Here we give the minimum direct gaps for 6 crystals that contain bismuth. These are calculated values, obtained with PBE+D3 in GPAW. The structures were not relaxed with the method used for these calculations. They come from an earlier relaxation with PBEsol. The mean atomic mass is not a calculated result. It follows directly from the chemical formula.

| crystal | minimum direct gap (eV) | mean atomic mass (u) |
|---|---|---|
| BiSbTe2Se (Cm) | 0.177 | 132.98 |
| Bi2SeO2 (I4/mmm) | 1.515 | 105.79 |
| CaMg2Bi2 (P-3m1) | 0.549 | 101.33 |
| BiCl3 (ReO3 type) | 1.086 | 78.83 |
| BiAsO4 (I-4) | 3.390 | 57.98 |
| BiAsO4 (I4_1/a) | 2.930 | 57.98 |

In this set, a larger minimum direct gap generally comes with a lower mean atomic mass, although the relation is not strict. Bi2SeO2 goes against the trend when set beside CaMg2Bi2. Its minimum direct gap is larger, 1.515 eV against 0.549 eV, while its mean atomic mass is higher, 105.79 u against 101.33 u. BiSbTe2Se and BiAsO4 (I-4) mark the lower and upper limits of the minimum direct gap, with 0.177 eV and 3.390 eV respectively.